Calculated ionisation energy, electron affinity and band gap for films that contain arsenic

Below are 8 films that contain arsenic. For each one, the table gives ionisation energy, electron affinity and band gap. The values come from PBE calculations in GPAW. The atomic positions and cells were first relaxed with PBEsol.

```
crystal         crystal structure                    film  ionisation energy (eV)  electron affinity (eV)  band gap (eV)
GaAlAs2(010)                   Cm                   6.0 Å                    5.08                    4.82            0.3
AlAs(110)             zinc blende                  14.1 Å                    5.19                    4.37            0.8
Al5As4P(010)                   Cm                   8.0 Å                    5.44                    4.29            1.1
Al2BiAs(11-20)               P3m1                   6.4 Å                    4.53                    4.26            0.3
Ga2AsN(11-20)                P3m1                   7.1 Å                    4.87                    4.22            0.6
AlB3As2P2(010)                 Cm                   3.4 Å                    5.47                    4.12            1.4
GaInAsP(11-20)                  –  8 Å, As at the surface                    5.21                    3.74            1.5
AgAsO2(001)                    C2                  18.9 Å                    5.06                    2.79            2.3
```

The electron affinity ranges from 2.79 eV for AgAsO2(001) to 4.82 eV for GaAlAs2(010). As a rule, a larger electron affinity comes with a smaller band gap. The rule is not strict.

AlAs(110) and Al2BiAs(11-20) are one exception. The electron affinity of AlAs(110) is larger (4.37 eV against 4.26 eV). But its band gap is larger (0.8 eV against 0.3 eV). Compare Al5As4P(010) and Al2BiAs(11-20). The electron affinity is almost equal (4.29 eV, 4.26 eV). The band gap is not (1.1 eV, 0.3 eV). Split the table in two. The 5 crystals that contain aluminium have a mean electron affinity of 4.37 eV. The rest have a mean of 3.58 eV.